Point defects in crystals that contain tin: maximum gap near the Fermi level and maximum atomic spin moment

Listed here are 7 point defects in crystals that contain tin together with their maximum gap near the Fermi level and maximum atomic spin moment, each obtained from an LAK calculation in VASP. All structures were first relaxed with PBE, and the properties were then calculated on those geometries.

```
crystal	crystal structure	defect	max. gap near the Fermi level (eV)	max. spin moment of an atom (μB)
Sn2SeS3	Ima2	Fe-doped, cell of 24 atoms	0.51	2.216
MgSn2O3	P2_1/m	Au-doped, cell of 24 atoms	0.96	0.507
ZnAl6SnN8	Pm	O-doped, cell of 32 atoms	1.12	0.330
Mg4GeSnO8	P3m1	Ag-doped, cell of 28 atoms	1.33	0.476
LiInSnO4	Pmc2_1	In vacancy, cell of 27 atoms	1.40	0.544
Mg2GeSnO6	R3	Sb-doped, cell of 40 atoms	2.03	0.245
HfSn3O8	C2/m	12.5% N	2.11	0.653
```

At 2.216 μB, the maximum atomic spin moment of Fe-doped Sn2SeS3 is the largest listed, whereas that of Sb-doped Mg2GeSnO6, at 0.245 μB, is the smallest. Whatever the maximum atomic spin moment, the maximum gap near the Fermi level varies without any evident dependence on it in this set.